# Calculated defect formation energy and maximum atomic spin moment of point defects in crystals that contain oxygen

The defect formation energy and maximum atomic spin moment of 10 point defects in crystals that contain oxygen were calculated with PBEsol in VASP and are listed below.

| crystal | crystal structure | defect | defect formation energy (eV) | max. spin moment of an atom (μB) |
|---|---|---|---|---|
| SiO2 | P3_221 | Cu interstitial, cell of 28 atoms | 4.456 | 0.238 |
| Ta2O5 | C2/c | Ta vacancy, cell of 27 atoms | 13.310 | 0.348 |
| BaTiO3 | Amm2 | Ti vacancy, −1.6% biaxial strain in the (001) plane, cell of 29 atoms | 14.653 | 0.388 |
| FePO3 | R3m | Fe vacancy, cell of 39 atoms | 2.280 | 3.754 |
| KLaTaFeO6 | P4mm | O vacancy (site 4 of 4), cell of 29 atoms | 3.502 | 3.506 |
| CrO2 | P4_2/mnm | O interstitial, cell of 25 atoms | 2.741 | 2.181 |
| ZrHf3O8 | P2/m | Hf vacancy (site 2 of 2), cell of 23 atoms | 17.710 | 0.591 |
| V2Mn2O7 | C2/m | Mn interstitial, cell of 34 atoms | 1.648 | 4.228 |
| EuO | rock salt | Eu vacancy, cell of 31 atoms | -3.811 | 6.545 |
| Mg3MnZn2O6 | P3m1 | O vacancy (site 4 of 6), cell of 35 atoms | 3.878 | 4.313 |

The highest defect formation energy belongs to the Hf vacancy in ZrHf3O8, at 17.710 eV. The lowest belongs to the Eu vacancy in EuO, at -3.811 eV. Crystals with a larger maximum atomic spin moment mostly have a lower defect formation energy. This does not hold for the Hf vacancy in ZrHf3O8 and the Cu interstitial in SiO2. The maximum atomic spin moment of the Hf vacancy in ZrHf3O8, 0.591 μB, exceeds the 0.238 μB of the Cu interstitial in SiO2, but the defect formation energy of the Hf vacancy in ZrHf3O8 is higher: 17.710 eV against 4.456 eV. Each defect is neutral, and any atom added or removed is exchanged with its pure element.